## Table of Poisson's ratio, Young's modulus and elastic constant C12 for crystals that contain cobalt

This section records the Poisson's ratio, Young's modulus and elastic constant C12 calculated for 10 crystals that contain cobalt. All values came from PBEsol calculations carried out in SIESTA.

| crystal | Poisson's ratio | Young's modulus (GPa) | C12 (GPa) |
|---|---|---|---|
| TiAlFeCo (F-43m) | 0.24 | 349.2 | 130.0 |
| VCoSi (half-Heusler) | 0.27 | 298.6 | 144.0 |
| TaCo2Rh (P4/mmm) | 0.27 | 390.7 | 233.1 |
| TiInFeCo (F-43m) | 0.29 | 246.7 | 141.8 |
| TiAlCoCu (P4mm) | 0.31 | 187.2 | 118.4 |
| CoSi2 (fluorite) | 0.33 | 193.6 | 153.2 |
| HfCoSi (half-Heusler) | 0.36 | 138.4 | 121.6 |
| CoPdSeO (R3m) | 0.39 | 96.0 | 101.3 |
| CoGe (CsCl type) | 0.41 | 95.0 | 150.0 |
| ZnCoSeO (P3m1) | 0.42 | 42.6 | 73.1 |

The highest Young's modulus in the table was that of TaCo2Rh (390.7 GPa), and the lowest was that of ZnCoSeO (42.6 GPa). Crystals with a higher Young's modulus tended to have a lower Poisson's ratio. This tendency did not hold for TaCo2Rh and TiAlFeCo. Although TaCo2Rh had the higher Young's modulus (390.7 GPa against 349.2 GPa), its Poisson's ratio of 0.27 was higher than the 0.24 of TiAlFeCo.